## Table of maximum shift of a host atom and gap between filled and empty levels for a set of point defects in crystals that contain magnesium

The table below lists the maximum shift of a host atom and gap between filled and empty levels of 14 point defects in crystals that contain magnesium, as calculated with LDA in CP2K 2026.2.

```
crystal      crystal structure                                                                              defect  max. shift of a host atom (Å)  gap between filled and empty levels (eV)
Mg4SiGe                 P4/mmm                                                 Ge-on-Si antisite, cell of 24 atoms                          0.000                                      0.27
Mg4ZnCdO6                 P2/m                                           O vacancy (site 3 of 4), cell of 23 atoms                          0.026                                      0.46
MgZnF4                    Cmmm                                                 Mg-on-Zn antisite, cell of 24 atoms                          0.029                                      4.87
MgAlGaO4                   R3m                                                 Al-on-Ga antisite, cell of 28 atoms                          0.061                                      3.08
Mg2Ge             antifluorite                                                   Ge interstitial, cell of 25 atoms                          0.067                                      0.00
MgCdSeS                    R3m                                                  S-on-Se antisite, cell of 28 atoms                          0.104                                      1.20
Mg6SiGe2                  Immm                                                    H interstitial, cell of 37 atoms                          0.122                                      0.00
MgSn3O4                   I4mm                                                         O vacancy, cell of 31 atoms                          0.141                                      0.40
Mg5ZnO6                   P2/m                                           O vacancy (site 3 of 4), cell of 23 atoms                          0.232                                      2.21
MgZnCd3Te5                 R3m                         Zn-on-Te antisite (next to 3 Cd and 1 Zn), cell of 30 atoms                          0.299                                      0.06
MgSnO2                      Pm                                   Mg-on-Sn antisite (site 1 of 3), cell of 24 atoms                          0.335                                      1.26
Mg4Te3Se                  P3m1  Mg vacancy (site 2 of 4), −1% biaxial strain in the (0001) plane, cell of 31 atoms                          0.393                                      0.00
MgZn2S3                   P3m1                                                    S interstitial, cell of 25 atoms                          0.941                                      1.89
MgZn2Cd2Te5                R3m                                Te vacancy (next to 1 Mg and 3 Zn), cell of 29 atoms                          0.961                                      0.94
```

No clear relation between maximum shift of a host atom and gap between filled and empty levels is apparent in this table. A distinction can be drawn between the 3 crystals that contain germanium, with a mean gap between filled and empty levels of 0.09 eV, and the rest, with 1.49 eV.